# Overview of elastic constant C11, elastic constant C33 and shear modulus in crystals of space group P3m1 that contain carbon

Below are the elastic constant C11, elastic constant C33 and shear modulus of 9 crystals of space group P3m1 that contain carbon. All values come from PET-MAD-S 1.6 calculations run in UPET.

```json
[
  {"crystal": "V2WCN2", "C11 (GPa)": 592.4, "C33 (GPa)": 779, "shear modulus (GPa)": 233.6},
  {"crystal": "Ta2WCN2", "C11 (GPa)": 526.0, "C33 (GPa)": 694, "shear modulus (GPa)": 206.3},
  {"crystal": "Ge2Pb9C", "C11 (GPa)": 44.8, "C33 (GPa)": 54, "shear modulus (GPa)": 9.5},
  {"crystal": "WMoC", "C11 (GPa)": 461.9, "C33 (GPa)": 475, "shear modulus (GPa)": 124.9},
  {"crystal": "HfSi2C3", "C11 (GPa)": 357.2, "C33 (GPa)": 396, "shear modulus (GPa)": 75.0},
  {"crystal": "Nb2WCN2", "C11 (GPa)": 510.8, "C33 (GPa)": 685, "shear modulus (GPa)": 200.2},
  {"crystal": "WSi3C4", "C11 (GPa)": 429.1, "C33 (GPa)": 495, "shear modulus (GPa)": 135.4},
  {"crystal": "Ge2Sn9C", "C11 (GPa)": 69.8, "C33 (GPa)": 94, "shear modulus (GPa)": 18.5},
  {"crystal": "GeSn3C2", "C11 (GPa)": 148.7, "C33 (GPa)": 195, "shear modulus (GPa)": 45.8}
]
```

The largest and smallest values of elastic constant C11 are found for V2WCN2 (592.4 GPa) and Ge2Pb9C (44.8 GPa) respectively. In general, a higher elastic constant C33 goes with a higher elastic constant C11 in this table. The tendency does not hold for WSi3C4 and WMoC. Although WSi3C4 has a higher elastic constant C33 (495 GPa against 475 GPa), its elastic constant C11 is lower (429.1 GPa against 461.9 GPa).